**Computed Young's modulus and elastic constant C12 for crystals of space group P-3m1**

Here we have 13 crystals of space group P-3m1. For each one, the Young's modulus and elastic constant C12 were calculated with PET-OMAD-S in UPET 0.3.1.

| crystal | Young's modulus (GPa) | C12 (GPa) |
|---|---|---|
| Na2HgCl3 | 26.21 | 18.8 |
| In6Sb5P | 45.95 | 34.4 |
| In3Te2S | 46.15 | 41.0 |
| BaMg2Sb2 | 58.72 | 21.3 |
| SrMg2Sb2 | 62.47 | 25.3 |
| SnPb2SeS2 | 64.91 | 29.7 |
| CaMg2Sb2 | 65.18 | 27.1 |
| SrGa2H2 | 88.11 | 31.5 |
| Y4AlGaN6 | 164.97 | 139.7 |
| Sc3C2I | 175.95 | 45.3 |
| TiNb2N3 | 351.74 | 157.2 |
| Hf3CN2 | 405.84 | 134.1 |
| Zr2VC3 | 414.53 | 125.8 |

Now compare the Young's modulus with the elastic constant C12. Crystals whose Young's modulus is higher mostly have a higher elastic constant C12 too. This is a tendency, not a strict rule. CaMg2Sb2 and In3Te2S break the pattern. The Young's modulus of CaMg2Sb2 is higher: 65.18 GPa against 46.15 GPa. But its elastic constant C12 is lower: 27.1 GPa against 41.0 GPa.

The same thing happens with SrMg2Sb2 and In6Sb5P. SrMg2Sb2 has a Young's modulus of 62.47 GPa, and In6Sb5P has 45.95 GPa. That gives SrMg2Sb2 the higher Young's modulus. But in elastic constant C12 it is 25.3 GPa against 34.4 GPa, so SrMg2Sb2's elastic constant C12 is lower. In the table, Zr2VC3 has the highest Young's modulus. That value is 414.53 GPa. At the other end sits Na2HgCl3, with 26.21 GPa.